I calculated the Debye temperature and shear modulus of 7 crystals that contain caesium with optB88-vdW, running CP2K, and set out the values in the table below. I have included the mean atomic mass for reference. It is taken from the formula, not computed.

| crystal | structure | elastic Debye temperature (K) | shear modulus (GPa) | mean atomic mass (u) |
|---|---|---|---|---|
| CsBiS2 | R-3m | 214.25 | 22.39 | 101.50 |
| CsLaTe2 | R-3m | 165.47 | 15.52 | 131.75 |
| Cs2HfI6 | Fm-3m | 111.07 | 7.05 | 133.97 |
| CsRb3H4 | Pm-3m | 193.35 | 9.29 | 49.17 |
| CsSnICl2 | P4/mmm | 151.30 | 8.99 | 89.88 |
| CsRbICl | P4mm | 113.36 | 5.06 | 95.18 |
| CsGeI2Br | Pmmm | 142.23 | 9.59 | 107.85 |

Of the crystals in the table, CsBiS2 has the highest shear modulus, 22.39 GPa, and CsRbICl the lowest, 5.06 GPa. There is a tendency, though not a strict one, for the Debye temperature to increase with the shear modulus. I note an exception in CsLaTe2 and CsRb3H4. Although CsLaTe2 has a higher shear modulus (15.52 GPa) than CsRb3H4 (9.29 GPa), its Debye temperature of 165.47 K is lower than the 193.35 K found for CsRb3H4. I have separated the 4 crystals that contain iodine from the rest. Their mean shear modulus is 7.67 GPa, against 15.73 GPa for the others.